Point defects in crystals that contain nickel: density of states near the Fermi level and maximum atomic spin moment

Listed below are the density of states near the Fermi level and maximum atomic spin moment of 8 point defects in crystals that contain nickel. The numbers come from calculations with PBEsol as the method and GPAW as the code. All calculations start from structures that were relaxed earlier with PBE.

| crystal | crystal structure | defect | DOS within 0.4 eV of the Fermi level (states/eV per atom) | max. spin moment of an atom (μB) |
|---|---|---|---|---|
| NiPd | P-3m1 | 16.7% Cu | 1.44 | 0.81 |
| CoNiRu | P3m1 | 25% Au | 1.40 | 1.75 |
| MnFeNi2 | P4/mmm | 25% Co | 1.05 | 3.13 |
| Fe3Ni3Pt2 | P-4m2 | 16.7% Ga | 0.91 | 2.87 |
| FeCoNiPt | Pmmm | 25% Au, −1% biaxial strain in the (001) plane | 0.83 | 2.86 |
| Ni4CuAgSn2 | R-3m | 25% Co, +1.6% biaxial strain in the (0001) plane | 0.74 | 0.75 |
| FeNiB2 | Pmc2_1 | 25% S | 0.64 | 1.44 |
| AlNi | P4/mmm | 25% Fe, −1% biaxial strain in the (001) plane | 0.49 | 0.91 |

In these data the maximum atomic spin moment does not follow the density of states near the Fermi level in any evident way. No crystal here exceeds NiPd with 16.7% Cu in density of states near the Fermi level, which reaches 1.44 states/eV per atom, and none falls below AlNi with 25% Fe, which comes to 0.49 states/eV per atom.